The table lists the formation energy and mean nearest-neighbour distance of 8 crystals of space group Fm-3m, calculated with PET-OMat-S in UPET 0.3.1.

<table>
<tr><th>crystal</th><th>formation energy (eV/atom)</th><th>mean nearest-neighbour distance (Å)</th></tr>
<tr><td>K2SnI6</td><td>-0.9575</td><td>3.1805</td></tr>
<tr><td>Zr2Ga6C</td><td>0.1099</td><td>2.3595</td></tr>
<tr><td>Hf2Ga6C</td><td>0.2131</td><td>2.3496</td></tr>
<tr><td>Ti2Ga6C</td><td>0.2579</td><td>2.3198</td></tr>
<tr><td>Rb2TiCl6</td><td>-2.0026</td><td>2.6444</td></tr>
<tr><td>Fe3Pd</td><td>0.0874</td><td>2.5617</td></tr>
<tr><td>ZrC12</td><td>2.1439</td><td>1.5147</td></tr>
<tr><td>Pd7W</td><td>-0.0187</td><td>2.7809</td></tr>
</table>

The formation energy and the mean nearest-neighbour distance tend to change in opposite directions: crystals with a higher formation energy mostly have a smaller mean nearest-neighbour distance. One exception is K2SnI6. Its formation energy is higher than that of Rb2TiCl6 (-0.9575 eV/atom against -2.0026 eV/atom), but its mean nearest-neighbour distance, 3.1805 Å, is larger than that of Rb2TiCl6, 2.6444 Å. The 4 crystals that contain carbon have a mean formation energy of 0.6812 eV/atom. For the others, the mean is -0.7228 eV/atom.